A comparison of band gap and lattice parameter a across crystals with the cubic perovskite structure

Listed below are the band gap and lattice parameter a of 11 crystals with the cubic perovskite structure, each of them calculated at the r2SCAN level with VASP 6.6.1.

| crystal | band gap (eV) | a (Å) |
|---|---|---|
| AgHgH3 | 0.000 | 3.8911 |
| KWO3 | 0.000 | 3.9342 |
| YScO3 | 2.853 | 3.9945 |
| KCuH3 | 0.000 | 3.6918 |
| AgWO3 | 0.000 | 3.8998 |
| CsGaCl3 | 0.000 | 5.1450 |
| SnSiO3 | 1.615 | 3.6776 |
| GaBiO3 | 1.770 | 3.8609 |
| RbCaF3 | 7.391 | 4.4594 |
| NaGeI3 | 0.372 | 5.8415 |
| CaWO3 | 0.000 | 3.9497 |

For the crystals considered here, knowing the lattice parameter a says little about the band gap, as no consistent relation between them can be seen. Within this set, NaGeI3 has the largest lattice parameter a, at 5.8415 Å, whereas SnSiO3 has the smallest lattice parameter a, at 3.6776 Å.